# The Young's modulus and minimum optical phonon frequency of crystals that contain nickel

For 9 crystals that contain nickel I calculated the Young's modulus and minimum optical phonon frequency with PET-OMat-S, using UPET, and the following table sets out the results.

```
crystal      structure  Young's modulus (GPa)  min. optical phonon at Γ (cm⁻¹)
Fe2NiPt           Cmmm                  245.2                              113
Fe5Ni2Pd2Pt       P4mm                  238.2                               58
Co2NiRh         P4/mmm                  233.1                              132
Co3Ni4Cu          P4mm                  225.1                               82
CoNi2Cu           R-3m                  212.8                               97
Fe2Ni4PdPt        Pmm2                  209.8                              104
Ni3Ir3Si2Ge        P-6                  193.1                               71
Al3CdNi12       P4/mmm                  189.4                               79
NiRuSi4           C2/m                  149.0                               99
```

In this set, the minimum optical phonon frequency and the Young's modulus appear to vary independently of each other. If we sort the table by Young's modulus, NiRuSi4 comes at one end with 149.0 GPa and Fe2NiPt at the other with 245.2 GPa. Calculations of this kind leave open whether each of these crystals can be made. A few exist only on paper.